The calculations used PET-OMat-S in UPET and cover 14 crystals of four elements. For each, the table gives the Poisson's ratio, volume per atom, Debye temperature and minimum optical phonon frequency.

```
crystal	structure	Poisson's ratio	volume per atom (Å³)	elastic Debye temperature (K)	min. optical phonon at Γ (cm⁻¹)
CuAgAuSn	Pmmm	0.4186	17.9	150	40.4
ZnCdCu2O4	Cm	0.4100	13.1	269	55.1
CuAgAu2Sn2	Cmcm	0.3921	19.9	166	23.0
Al6Ni2CuPt3	Cmmm	0.3726	13.7	308	73.3
CdHgSeS	Pmm2	0.3500	28.4	174	29.4
MgCu2SnTe4	I-4	0.3242	30.7	189	48.2
CoCuSnBi	P3m1	0.3119	19.2	236	106.0
NaLaSbI	P4/mmm	0.2850	35.2	193	36.2
Al2In3Sb4As	R3m	0.2843	32.5	217	25.9
V2CoNiSi2	R3m	0.2787	13.4	565	152.8
LaVBN	P4/nmm	0.2722	14.2	464	102.8
Hf2TiVN4	I4/mmm	0.2709	10.7	545	-25.7
V3Ga2WC2	P3m1	0.2288	12.4	530	85.7
ZrTi2TaSi8	C222	0.2083	15.0	576	107.0
```

In most cases, the crystals with the higher Debye temperature have the lower Poisson's ratio. A departure from this pattern appears for ZnCdCu2O4 and MgCu2SnTe4. The Debye temperature is higher for ZnCdCu2O4 (269 K) than for MgCu2SnTe4 (189 K), yet the Poisson's ratio is higher for ZnCdCu2O4 (0.4100) than for MgCu2SnTe4 (0.3242).

The 6 crystals that contain copper have a mean Poisson's ratio of 0.3716, compared with 0.2723 for the others. The Poisson's ratio is highest for CuAgAuSn and lowest for ZrTi2TaSi8. Negative entries in the table denote imaginary phonon frequencies. An imaginary frequency shows that the structure is not stable in this form.